### Calculation record: mean nearest-neighbour distance and density of crystals of space group P-3m1

This table contains 16 crystals of space group P-3m1. For each, the mean nearest-neighbour distance and density were calculated with PBEsol in VASP.

```
crystal     mean nearest-neighbour distance (Å)  density (g/cm³)
Sn6SeS5                                   2.879              5.5
Sb4TeSe                                   2.933              6.7
TaNb2N3                                   2.181             10.8
RbNaLi2Se4                                2.774              3.6
Rb2SnF6                                   2.195              4.4
SrAl2C2                                   2.229              3.9
TaNbC                                     2.180             11.5
La3ZnTl2                                  3.290              8.6
Mg4ZnHgO6                                 2.135              6.2
Cd5HgS6                                   2.704              6.6
MnCr2P3                                   2.287              5.9
NbMo2N3                                   2.148              9.0
LiMg3Au2                                  2.776              7.6
Y3Zn2Tl                                   3.024              7.1
Gd2CF2                                    2.423              8.0
LaAl2BiO6                                 1.962              6.3
```

La3ZnTl2 shows the largest mean nearest-neighbour distance in the table, 3.290 Å. The smallest mean nearest-neighbour distance, 1.962 Å, belongs to LaAl2BiO6. The table shows no clear relation between the mean nearest-neighbour distance and the density. TaNb2N3 and Rb2SnF6 have nearly the same mean nearest-neighbour distance (2.181 Å and 2.195 Å) but clearly different densities (10.8 g/cm³ and 4.4 g/cm³).